**Formation energy, density and volume per atom in a set of crystals of space group P2/m**

We calculated the formation energy, density and volume per atom of 18 crystals of space group P2/m with LDA, using CP2K 2026.2. The table shows the results. The mean atomic mass was not calculated with the method above. It follows from the chemical formula.

| crystal | formation energy (eV/atom) | mean atomic mass (u) | density (g/cm³) | volume per atom (Å³) |
|---|---|---|---|---|
| ScAgI4 | -1.27 | 110 | 5.564 | 32.848 |
| Sb4Te3Se3 | -0.17 | 111 | 6.445 | 28.514 |
| GePb3 | 0.13 | 174 | 10.855 | 26.550 |
| Sb2TeSeS | -0.17 | 96 | 6.070 | 26.379 |
| Sc4Te3Se3 | -1.48 | 80 | 5.235 | 25.363 |
| In4Se3S3 | -0.57 | 79 | 5.634 | 23.353 |
| Zr2TiSnS8 | -1.35 | 50 | 4.148 | 20.198 |
| Al4Se3S3 | -1.00 | 44 | 3.747 | 19.543 |
| Ge3SeS2 | -0.29 | 60 | 5.160 | 19.363 |
| Zn3SeS2 | -0.57 | 57 | 5.581 | 16.821 |
| Al3Cu2Ag | -0.12 | 53 | 6.330 | 13.812 |
| YScIn2N4 | -1.13 | 52 | 7.035 | 12.378 |
| Y2AlInN4 | -1.35 | 47 | 6.435 | 12.117 |
| Y2ScAlN4 | -1.91 | 38 | 5.387 | 11.782 |
| YScAlN3 | -1.90 | 34 | 5.094 | 11.021 |
| YScGa2N4 | -1.23 | 41 | 6.310 | 10.833 |
| Sc2AlInN4 | -1.50 | 36 | 5.619 | 10.629 |
| ScAl2InN4 | -1.32 | 34 | 5.684 | 9.852 |

The mean atomic mass and the formation energy tend to rise together: a higher mean atomic mass usually goes with a higher formation energy. The tendency does not hold for Sc4Te3Se3 and Al4Se3S3. Although the mean atomic mass of Sc4Te3Se3 is higher (80 u against 44 u), its formation energy is lower (-1.48 eV/atom against -1.00 eV/atom). ScAgI4 and Al3Cu2Ag form another exception: ScAgI4 has the higher mean atomic mass (110 u against 53 u), but its formation energy of -1.27 eV/atom is lower than the -0.12 eV/atom of Al3Cu2Ag.